**Table of maximum zone-centre phonon frequency without LO shift and Young's modulus: crystals that contain silicon**

Each row below is one of 7 crystals that contain silicon, with its maximum zone-centre phonon frequency without LO shift and Young's modulus as calculated by SevenNet using SevenNet-0.

```
crystal      structure  max. phonon at Γ, no LO shift (cm⁻¹)  Young's modulus (GPa)
Ti3SiSe8          C2/m                                 359.9                  68.20
Si5SnC6             C2                                 831.0                 280.22
Ni2SiGe           P2_1                                 347.2                  62.76
ZrCo2Si6        I4/mmm                                 381.3                 126.44
Ni4Pt3IrSi8         Pm                                 383.5                  96.31
NiRu3Si4            Pm                                 376.1                 158.68
Nb4SiCN2          C2/m                                 575.5                 173.26
```

If you sort by maximum zone-centre phonon frequency without LO shift, Si5SnC6 comes out on top with 831.0 cm⁻¹, while Ni2SiGe sits at the bottom with 347.2 cm⁻¹. There is a general trend in the table for the Young's modulus to be higher where the maximum zone-centre phonon frequency without LO shift is higher. One exception is Ni4Pt3IrSi8. Its maximum zone-centre phonon frequency without LO shift is higher than that of NiRu3Si4 (383.5 cm⁻¹ against 376.1 cm⁻¹), yet its Young's modulus is lower (96.31 GPa against 158.68 GPa). Averaged over the 3 crystals that contain nickel, the maximum zone-centre phonon frequency without LO shift is 368.9 cm⁻¹. For the remaining crystals it is 536.9 cm⁻¹.